### Density, band gap and Fermi velocity for crystals that contain magnesium

This table collects calculated density, band gap and Fermi velocity for 8 crystals that contain magnesium, obtained with PBE+D3(BJ) as implemented in CP2K. The mean atomic mass is not a result of the calculations but follows directly from the formula.

| crystal | structure | mean atomic mass (u) | density (g/cm³) | band gap (eV) | mean Fermi velocity (×10⁵ m/s) |
|---|---|---|---|---|---|
| MgAg | CsCl type | 66 | 6.2 | 0.0 | 13.53 |
| MgZn2Ag | Heusler | 66 | 6.8 | 0.0 | 13.07 |
| MgCuSn | half-Heusler | 69 | 5.7 | 0.0 | 10.66 |
| MgAuSn | half-Heusler | 113 | 8.4 | 0.0 | 10.58 |
| LiMgSn | half-Heusler | 50 | 3.8 | 0.0 | 9.23 |
| LiMg | WC type | 16 | 1.3 | 0.0 | 9.02 |
| LaMg | CsCl type | 82 | 4.4 | 0.0 | 3.67 |
| MgSiAsP | R3m | 40 | 3.0 | 0.0 | 3.40 |

The density ranges from 1.3 g/cm³ for LiMg to 8.4 g/cm³ for MgAuSn. Crystals with a higher mean atomic mass mostly have a higher density as well.

This does not hold for LaMg and MgZn2Ag. The mean atomic mass of LaMg is higher (82 u against 66 u), while its density is lower (4.4 g/cm³ against 6.8 g/cm³). Why is LaMg less dense than MgZn2Ag despite heavier atoms? Each atom of LaMg takes up 30.6 Å³, against 16.1 Å³ in MgZn2Ag, and that accounts for the difference.